For 16 crystals of space group R3m, the Debye temperature and volume per atom were calculated with SevenNet-0, using SevenNet. The results are collected in the following table.

```
crystal      elastic Debye temperature (K)  volume per atom (Å³)
ZnCd3Te3Se                          140.20                32.914
Ge9Sn                               161.47                25.010
ZnBe2Cd2Te5                         172.97                29.066
Ti2CoRuSb2                          246.90                18.422
BaZrO2                              250.19                21.028
Cu3AgPt                             255.50                14.180
Al2Ga5SbAs6                         258.01                24.601
HgSnCO                              281.59                16.965
Mg2Cu3O5                            331.05                11.898
HfTaVC2                             354.82                12.800
LiMg2Co3O8                          454.34                 9.970
Hf2Ti2VN5                           464.42                10.366
Ga4InN5                             495.74                12.556
Si9Ge                               505.91                20.682
B2PN                                806.75                 8.737
Si7GeC8                             863.01                10.707
```

Where the Debye temperature was higher, the volume per atom was mostly smaller. An exception was found in Si9Ge and Mg2Cu3O5. Although the Debye temperature was higher for Si9Ge (505.91 K) than for Mg2Cu3O5 (331.05 K), the volume per atom of Si9Ge was larger: 20.682 Å³ against 11.898 Å³. Although Cu3AgPt and Al2Ga5SbAs6 hardly differed in Debye temperature (255.50 K against 258.01 K), they differed clearly in volume per atom, which was 14.180 Å³ for Cu3AgPt and 24.601 Å³ for Al2Ga5SbAs6.